**Formation energy, mean nearest-neighbour distance and band gap of crystals that contain rubidium**

We calculated the formation energy, mean nearest-neighbour distance and band gap of 8 crystals that contain rubidium with PBE, using VASP. The table collects the results. Mean atomic mass is given for reference. It is determined by the formula, not computed. Measured band gaps are usually larger than those calculated with PBE.

```
crystal      structure  mean atomic mass (u)  formation energy (eV/atom)  mean nearest-neighbour distance (Å)  band gap (eV)
RbGaSiO4          P6_3                 35.32                       -2.34                               1.8734          3.872
RbK2Cr2AgO8      P-3m1                 35.97                       -1.81                               1.9574          2.304
Rb2TaNbO6         I4mm                 54.08                       -2.57                               2.1054          1.917
CsRbAu6S4           Cm                127.37                       -0.35                               2.5229          1.444
CsRb2Sn3Br9      P-3m1                 91.94                       -1.29                               3.1387          0.626
Rb6IClO2        P4/mmm                 70.72                       -1.28                               3.0182          0.489
Rb4MoSeS3          R3m                 68.11                       -0.86                               2.8173          0.346
RbHf2AlS6       P4/mmm                 66.18                       -1.18                               2.5160          0.265
```

Crystals with a larger mean nearest-neighbour distance mostly have a smaller band gap. Compare CsRb2Sn3Br9 and RbHf2AlS6. The mean nearest-neighbour distance of CsRb2Sn3Br9 is larger, 3.1387 Å against 2.5160 Å, but its band gap is larger: 0.626 eV against 0.265 eV.

The 4 crystals that contain oxygen have a mean band gap of 2.145 eV. The others average 0.670 eV. The band gap ranges from 0.265 eV for RbHf2AlS6 up to 3.872 eV for RbGaSiO4.